## Table of calculated mean nearest-neighbour distance and surface energy: films that contain barium

This table gives calculated values, not measured ones: the mean nearest-neighbour distance and surface energy of 16 films that contain barium, obtained with PET-OMat-S in UPET 0.3.1.

| crystal | crystal structure | film | mean nearest-neighbour distance (Å) | surface energy (J/m²) |
|---|---|---|---|---|
| BaMn2As2(101) | I4/mmm | 3.7 Å | 2.56 | 0.861 |
| BaCr2As2(101) | I4/mmm | 3.9 Å | 2.63 | 0.855 |
| BaHfAs2(11-20) | R-3m | 6.0 Å | 2.80 | 0.752 |
| BaGa2As2(010) | P2_1/c | 15.2 Å | 2.64 | 0.685 |
| BaHfN2(11-20) | R3m | 7.3 Å | 2.14 | 0.667 |
| BaMg2As2(11-20) | P-3m1 | 8.9 Å | 2.77 | 0.611 |
| BaNi2As2(001) | C2/m | 3.9 Å | 2.48 | 0.548 |
| BaHfTe3(100) | Pnma | 4.0 Å | 2.94 | 0.540 |
| BaSi(001) | Cmcm | 10.2 Å | 2.88 | 0.478 |
| BaCaF4(11-20) | R-3m | 6.2 Å | 2.39 | 0.394 |
| Ba2Bi3(010) | Immm | 11.7 Å | 3.32 | 0.343 |
| BaNiF4(010) | Cmc2_1 | 21.6 Å | 2.12 | 0.301 |
| BaGeF6(11-20) | R-3m | 3.7 Å | 1.95 | 0.257 |
| BaCl2(001) | Pnma | 18.7 Å | 3.11 | 0.209 |
| BaSnS2(010) | P2_1/c | 12.1 Å | 2.73 | 0.167 |
| BaBr2(001) | Pnma | 9.9 Å | 3.24 | 0.140 |

Ba2Bi3(010) has the largest mean nearest-neighbour distance in the table, at 3.32 Å, and BaGeF6(11-20) the smallest, at 1.95 Å. Across these crystals, knowing the surface energy tells little about the mean nearest-neighbour distance.